# Results for magnesium vacancies: maximum shift of a host atom and outward shift of the neighbours

Calculations with PET-OMat-S in UPET 0.3.1 give the maximum shift of a host atom and outward shift of the neighbours of 12 magnesium vacancies, collected in the table.

```
crystal    crystal structure                                                                                 defect  max. shift of a host atom (Å)  mean outward shift of neighbours (Å)
MgO                 wurtzite                                                           Mg vacancy, cell of 35 atoms                          0.271                                   0.2
Y2Mg                     R32                                                           Mg vacancy, cell of 23 atoms                          0.075                                   0.0
BaMg2               P6_3/mmc                                             Mg vacancy (6-fold site), cell of 35 atoms                          0.028                                   0.0
MgSiO3                   R3c                                                           Mg vacancy, cell of 39 atoms                          0.129                                   0.1
MgCdTe2                 P3m1                                                           Mg vacancy, cell of 35 atoms                          0.213                                  -0.2
MgZnCd2S4               P3m1                                                           Mg vacancy, cell of 31 atoms                          0.098                                   0.1
MgGeO3                  Cmcm                                                           Mg vacancy, cell of 29 atoms                          0.192                                   0.1
Mg5ZnS6                 C2/m                                             Mg vacancy (site 1 of 3), cell of 23 atoms                          0.062                                   0.0
Mg2AsI                  P3m1  Mg vacancy (4-fold site), −0.75% biaxial strain in the (0001) plane, cell of 35 atoms                          0.508                                   0.5
MgCr2O4               spinel                                                           Mg vacancy, cell of 27 atoms                          0.114                                   0.1
Mg2SiO4               spinel                                                           Mg vacancy, cell of 55 atoms                          0.150                                   0.1
Mg2SiSnN4                I-4                                             Mg vacancy (site 2 of 2), cell of 31 atoms                          0.223                                   0.2
```

The Mg vacancy in Mg2AsI has the largest maximum shift of a host atom in the table at 0.508 Å, while the Mg vacancy in BaMg2 has the smallest at 0.028 Å. Crystals with a larger maximum shift of a host atom tend to have a larger outward shift of the neighbours as well. The Mg vacancy in MgCdTe2 departs from this trend: its maximum shift of a host atom of 0.213 Å exceeds the 0.098 Å of the Mg vacancy in MgZnCd2S4, yet its outward shift of the neighbours of -0.2 Å is smaller than the 0.1 Å of the Mg vacancy in MgZnCd2S4.